The table below gives the effective hole mass, band gap, formation energy and volume per atom of 12 crystals of space group P-4m2. All values were calculated with PBE in VASP.

```
crystal,hole mass (mₑ),band gap (eV),formation energy (eV/atom),volume per atom (Å³)
LuVN2F2,3.05,0.47,-1.880,11.72
Hf4SiGeSn2O16,1.54,3.09,-2.607,12.37
Zr2HfSnO8,1.51,2.40,-2.959,11.61
Zr2HfSiO8,1.51,1.64,-2.958,10.96
HfGe2SnO8,1.28,0.81,-1.851,11.00
LuMgAlC2,0.75,0.39,0.024,15.05
GeSiC2,0.41,1.50,0.059,11.32
Zr2HfTiS8,0.30,0.36,-1.213,20.13
AlInP2,0.24,1.57,-0.417,23.42
Si3Ge,0.18,0.38,0.016,21.15
Al3Ga3As4P2,0.18,1.16,-0.442,22.67
ZnCdSe2,0.17,0.69,-0.651,26.56
```

On the whole, a larger volume per atom goes together with a smaller effective hole mass in this table. One exception is LuVN2F2. Its volume per atom is larger than that of HfGe2SnO8 (11.72 Å³ against 11.00 Å³), and still its effective hole mass, at 3.05 mₑ, is larger than that of HfGe2SnO8, at 1.28 mₑ. Hf4SiGeSn2O16 and GeSiC2 form a further exception. Of the two, Hf4SiGeSn2O16 has the larger volume per atom, 12.37 Å³ versus 11.32 Å³ for GeSiC2. Its effective hole mass, however, is larger: 1.54 mₑ for Hf4SiGeSn2O16 and 0.41 mₑ for GeSiC2.